# Results for crystals of four elements: elastic constant C12, shear modulus and elastic constant C13

For 12 crystals of four elements, the elastic constant C12, shear modulus and elastic constant C13 were calculated with MACE-MPA-0, using MACE, and are collected in the following table.

| crystal | C12 (GPa) | shear modulus (GPa) | C13 (GPa) |
|---|---|---|---|
| CrFeNiCu (P4mm) | 83 | 66 | 134.43 |
| Rb2Ca2SbAs (P4mm) | 8 | 11 | 16.34 |
| ZrNb5CN5 (P4mm) | 313 | 88 | 175.56 |
| K2TaBiO6 (P4/mmm) | 42 | 80 | 29.42 |
| Ba3ZnP2Te (P4/mmm) | 33 | 17 | 11.99 |
| LaScIn2O6 (P-6m2) | 170 | 17 | 65.15 |
| TaNb3B3C (R3m) | 163 | 185 | 193.98 |
| Mn2CoAgSb2 (R3m) | 71 | 26 | 65.30 |
| BaCaNb2O6 (P4/mmm) | 102 | 63 | 90.36 |
| CoNi2Pt3Si3 (P3m1) | 155 | 19 | 143.06 |
| ZrNbSi2O8 (I-4) | 162 | 99 | 145.42 |
| Ta3Nb3P4C2 (P-3m1) | 132 | 68 | 133.40 |

Of all crystals listed, TaNb3B3C has the highest elastic constant C13, at 193.98 GPa, and Ba3ZnP2Te the lowest, at 11.99 GPa. Where the elastic constant C13 is higher, the elastic constant C12 is mostly higher too. This does not hold for CrFeNiCu and LaScIn2O6. The elastic constant C13 of CrFeNiCu is higher (134.43 GPa against 65.15 GPa), but its elastic constant C12 is lower, at 83 GPa against 170 GPa. Averaged over the 3 crystals that contain carbon, the elastic constant C13 comes to 167.65 GPa. The other crystals give a mean of 77.94 GPa.